Point defects in crystals that contain manganese and their substitution energy and gap between filled and empty levels

Here we look at 14 point defects in crystals that contain manganese. For each one, PBE calculations in VASP gave the substitution energy and gap between filled and empty levels shown in the table.

| crystal | crystal structure | defect | substitution energy (eV) | gap between filled and empty levels (eV) |
|---|---|---|---|---|
| Sc2MnSe4 | I4_1/amd | Zn-doped, cell of 28 atoms | −0.402 | 0.25 |
| Ba2MnO3 | C2/c | Ga-doped, cell of 24 atoms | 0.109 | 0.24 |
| MnO2 | P4_2nm | Fe-doped, cell of 36 atoms | 1.517 | 0.20 |
| TiMnO3 | R-3 | Sb-doped, cell of 40 atoms | 6.279 | 0.19 |
| CaMnF4 | I4/mcm | In-doped, cell of 24 atoms | 5.938 | 0.07 |
| LiNbMnO4 | P4_322 | N-doped, cell of 28 atoms | 3.536 | 0.06 |
| ZrMnO3 | R3c | Ga-doped, cell of 40 atoms | 1.404 | 0.03 |
| TiMn2SnO6 | R3 | Bi-doped, cell of 40 atoms | 6.128 | 0.02 |
| NaMnO2 | P2/c | Mg-doped, cell of 32 atoms | −0.306 | 0.00 |
| Nb2MnCoSb2 | R3m | Pt-doped, cell of 24 atoms | 0.235 | 0.00 |
| CaMn2Sb2 | P-3m1 | Sn-doped, cell of 30 atoms | 0.845 | 0.00 |
| Mn4Al11 | P-1 | Ti-doped, cell of 30 atoms | 0.375 | 0.00 |
| MnS | R-3m | Sb-doped, cell of 28 atoms | 2.201 | 0.00 |
| MgMnTe2 | P-4m2 | Ga-doped, cell of 32 atoms | 1.556 | 0.00 |

There is no clear tendency between gap between filled and empty levels and substitution energy among these crystals.

The defect energies are for neutral defects, with atoms exchanged with the pure elements.